Calculated distance to the site's neighbours and change in volume per atom for point defects in crystals that contain silicon

For 15 point defects in crystals that contain silicon, distance to the site's neighbours and change in volume per atom were calculated with PBEsol using GPAW 26.7.0. The results are tabulated below.

| crystal | crystal structure | defect | mean distance to neighbours (Å) | change in volume (%) |
|---|---|---|---|---|
| SiGeO4 | Cmmm | 25% N, +2% biaxial strain in the (001) plane | 1.8802 | 2.15 |
| SnSiO4 | Cmmm | 25% F, +1% biaxial strain in the (001) plane | 1.9690 | 9.20 |
| Si2Sn | Cm | 8.33% C | 2.0861 | -4.84 |
| WSiC2 | P3m1 | 25% In | 2.1838 | 3.66 |
| NbWSiC | Pmm2 | 25% N | 2.1857 | -0.74 |
| Co3NiSi8 | I4/mmm | 12.5% Ge | 2.3553 | 1.77 |
| Si3Sn | R3m | Ga-doped, cell of 28 atoms | 2.4016 | -1.71 |
| Si3Ge5 | P3m1 | 5% Ga | 2.4148 | 0.04 |
| BaAlSi | P-6m2 | 12.5% Ga | 2.4995 | 1.07 |
| Si3Ge4Sn | R3m | In-doped, cell of 32 atoms | 2.5583 | -0.33 |
| ZrTiSi2 | Pmn2_1 | 25% Ta | 2.6500 | 0.23 |
| TiNi2PdSi4 | Pm | 25% Al | 2.6613 | 1.40 |
| SiSn2Pb | Pmm2 | 25% In | 2.6991 | -1.73 |
| Ti4Si3Ge | Pmmm | 25% Nb | 2.7891 | 2.17 |
| Ta3Si | Pm-3n | 25% Bi | 2.9773 | 4.09 |

Of the crystals listed, Ta3Si with 25% Bi has the largest distance to the site's neighbours (2.9773 Å) and SiGeO4 with 25% N the smallest distance to the site's neighbours (1.8802 Å). There is no evident relation between the change in volume per atom and the distance to the site's neighbours among the crystals listed.